### Comparison of crystals that contain calcium by band gap on the k-point mesh, maximum atomic spin moment and formation energy

We calculated the band gap on the k-point mesh, maximum atomic spin moment and formation energy of 8 crystals that contain calcium with PBE+U in VASP 6.6.1 and list the results below. A gap below 0.1 eV counts as zero.

| crystal | structure | gap on the k-point mesh (eV) | max. spin moment of an atom (μB) | formation energy (eV/atom) |
|---|---|---|---|---|
| CaEuHg | Pnma | 0.00 | 6.8 | -0.40 |
| Ca2YFe3O8 | P4/mmm | 1.98 | 4.2 | -2.56 |
| SrCa2Mn2O6 | I4/mmm | 1.28 | 3.6 | -2.65 |
| Ca2CrCoO5 | Cc | 1.23 | 2.9 | -2.53 |
| Ca3NiRu2O9 | Cmcm | 0.43 | 1.7 | -2.17 |
| Ca3NiIrO7 | I4mm | 0.00 | 1.4 | -2.16 |
| Ca2VCuF10 | P-1 | 1.51 | 1.0 | -3.31 |
| CaV2GeO8 | C2/c | 2.85 | 0.0 | -2.53 |

At the top of the formation energy scale stands CaEuHg with -0.40 eV/atom, at the bottom Ca2VCuF10 with -3.31 eV/atom. The band gap on the k-point mesh broadly decreases as the formation energy increases across the table. One departure from this trend concerns CaV2GeO8 and SrCa2Mn2O6. Although the formation energy of CaV2GeO8 is higher (-2.53 eV/atom versus -2.65 eV/atom), its band gap on the k-point mesh is larger (2.85 eV versus 1.28 eV). These calculations say nothing about whether each crystal can be made. Some of them exist only on paper.